# Electron affinity and band gap of films with (11-20) faces

This table covers 9 films with (11-20) faces. Its columns give the electron affinity and band gap. The numbers come from PW91 calculations run in VASP. Keep in mind how the structures were prepared. They were relaxed earlier with PBE.

| crystal | crystal structure | film | electron affinity (eV) | band gap (eV) |
|---|---|---|---|---|
| LiAlO2(11-20) | R-3m | 12.7 Å | 2.33 | 3.6 |
| Si2Sn(11-20) | P3m1 | 4.1 Å, H-capped | 3.10 | 2.0 |
| TiSiC2(11-20) | P3m1 | 8.0 Å | 3.47 | 0.7 |
| LiNbO3(11-20) | R3c | 10.4 Å | 3.60 | 3.1 |
| Hg2PBr(11-20) | R3m | 4.3 Å | 3.85 | 2.0 |
| GaInSbAs(11-20) | R3m | 8.8 Å | 4.01 | 0.8 |
| CaCd2As2(11-20) | P-3m1 | 6.7 Å | 4.25 | 0.2 |
| Si5C(11-20) | P3m1 | 3.6 Å | 4.45 | 0.6 |
| SiC2(11-20) | P3m1 | 5.9 Å | 4.74 | 0.4 |

Now compare the band gap with the electron affinity. Crystals with a larger band gap mostly have a smaller electron affinity. This is a tendency, not a strict rule. Take Hg2PBr(11-20) and TiSiC2(11-20) as a counterexample. Their band gap values are 2.0 eV and 0.7 eV. Their electron affinity values are 3.85 eV and 3.47 eV. So Hg2PBr(11-20) has the larger band gap, but its electron affinity is larger. Now split the table into two groups. 3 crystals contain carbon. Their mean electron affinity is 4.22 eV. The remaining crystals have a mean electron affinity of 3.52 eV.